**A survey of crystals of space group P2_1/c that contain arsenic by calculated density, mean nearest-neighbour distance and lattice parameter c**

Calculations with PET-OMAD-S in UPET supply the density, mean nearest-neighbour distance and lattice parameter c of the 6 crystals of space group P2_1/c that contain arsenic gathered in the following table.

| crystal | density (g/cm³) | mean nearest-neighbour distance (Å) | c (Å) |
|---|---|---|---|
| RuAsS | 7.22 | 2.3252 | 5.93 |
| RuAs4 | 7.17 | 2.4326 | 7.49 |
| PdPtAs4 | 9.28 | 2.4531 | 5.99 |
| OsAsS | 10.16 | 2.3429 | 5.97 |
| FeAsS | 6.48 | 2.2255 | 5.68 |
| BaGa2As2 | 5.63 | 2.6474 | 7.60 |

As a rule, the lattice parameter c tends to be larger where the mean nearest-neighbour distance is larger. An exception appears with PdPtAs4 and RuAs4. Although PdPtAs4 has the larger mean nearest-neighbour distance (2.4531 Å against 2.4326 Å), its lattice parameter c of 5.99 Å is smaller than the 7.49 Å of RuAs4. At the top of the range in mean nearest-neighbour distance stands BaGa2As2 with 2.6474 Å, while FeAsS, with 2.2255 Å, sits at the bottom.